Table of surface energy, mean nearest-neighbour distance, band gap and electron affinity for films that contain indium

In the following table, 11 films that contain indium are compared by their surface energy, mean nearest-neighbour distance, band gap and electron affinity, as calculated with PBEsol in VASP 6.6.1.

<table>
<tr><th>crystal</th><th>crystal structure</th><th>film</th><th>surface energy (J/m²)</th><th>mean nearest-neighbour distance (Å)</th><th>band gap (eV)</th><th>electron affinity (eV)</th></tr>
<tr><td>AlIn2Cu3O6(100)</td><td>C2/m</td><td>15.2 Å</td><td>1.2</td><td>1.8868</td><td>0.43</td><td>4.6</td></tr>
<tr><td>AlGa2In2P5(010)</td><td>Cm</td><td>7.9 Å</td><td>0.8</td><td>2.3731</td><td>1.26</td><td>4.1</td></tr>
<tr><td>InAs(11-20)</td><td>wurtzite</td><td>10.7 Å</td><td>0.5</td><td>2.6190</td><td>0.82</td><td>4.2</td></tr>
<tr><td>Al2GaInSb4(11-20)</td><td>R3m</td><td>8.8 Å</td><td>0.5</td><td>2.6756</td><td>0.66</td><td>4.1</td></tr>
<tr><td>AlIn4Sb3As2(010)</td><td>Cm</td><td>4.5 Å</td><td>0.4</td><td>2.5996</td><td>1.30</td><td>3.7</td></tr>
<tr><td>Ga3In2As5(010)</td><td>Cm</td><td>6.2 Å</td><td>0.6</td><td>2.4853</td><td>0.23</td><td>4.7</td></tr>
<tr><td>InBP2(11-20)</td><td>R3m</td><td>3.6 Å</td><td>0.2</td><td>2.0364</td><td>1.17</td><td>4.2</td></tr>
<tr><td>InAlN2(010)</td><td>Pna2_1</td><td>13.3 Å</td><td>1.9</td><td>1.9276</td><td>1.32</td><td>4.3</td></tr>
<tr><td>AlIn2Sb2As(010)</td><td>Imm2</td><td>6.6 Å</td><td>0.5</td><td>2.6647</td><td>0.18</td><td>4.6</td></tr>
<tr><td>InI(010)</td><td>Cmcm</td><td>6.2 Å</td><td>0.1</td><td>3.1836</td><td>1.94</td><td>2.7</td></tr>
<tr><td>AlInSbAs(11-20)</td><td>R3m</td><td>3.9 Å</td><td>0.4</td><td>2.5270</td><td>0.94</td><td>4.0</td></tr>
</table>

In most cases, a crystal with a larger band gap than another has the smaller electron affinity of the two. The tendency does not hold for InAlN2(010) and AlInSbAs(11-20): InAlN2(010) has the larger band gap of the two, 1.32 eV against 0.94 eV, but its electron affinity, 4.3 eV, is larger than that of AlInSbAs(11-20), 4.0 eV. Similarly, InBP2(11-20) has a larger band gap than Al2GaInSb4(11-20) (1.17 eV and 0.66 eV, respectively), whereas its electron affinity is larger, at 4.2 eV against 4.1 eV for Al2GaInSb4(11-20). Among these crystals, InI(010) shows the largest band gap (1.94 eV), while AlIn2Sb2As(010) shows the smallest (0.18 eV).